### Mean nearest-neighbour distance, formation energy and density across a set of crystals of space group P6_3/mmc

The workflow computed mean nearest-neighbour distance, formation energy and density for 8 crystals of space group P6_3/mmc. It used r2SCAN+SOC as the method and the unnamed code as the program. The results are collected in the following table. The mean atomic mass is not a calculated result. It follows directly from the chemical formula.

```
crystal	mean atomic mass (u)	mean nearest-neighbour distance (Å)	formation energy (eV/atom)	density (g/cm³)
Zr2GaC	66.0	2.4712	-0.8661	6.4
Hf3Al3C5	61.5	2.1252	-0.7641	8.6
Zr3Al3C5	37.7	2.1435	-0.7455	5.1
RbBiTe2	137.4	3.3091	-0.6622	5.8
Ti3Al3C5	25.9	2.0508	-0.6532	4.0
RbTlTe2	136.3	3.2529	-0.5049	6.0
LuAl3	64.0	2.8116	-0.4327	5.8
ZnWN2	69.3	2.1349	-0.3943	11.7
```

The mean nearest-neighbour distance is largest for RbBiTe2 (3.3091 Å) and smallest for Ti3Al3C5 (2.0508 Å). In this table, a larger mean nearest-neighbour distance tends to go with a higher mean atomic mass. The tendency has exceptions. The tendency does not hold for every pair. For LuAl3, the mean nearest-neighbour distance is larger than for ZnWN2 (2.8116 Å and 2.1349 Å), but the mean atomic mass is lower (64.0 u and 69.3 u).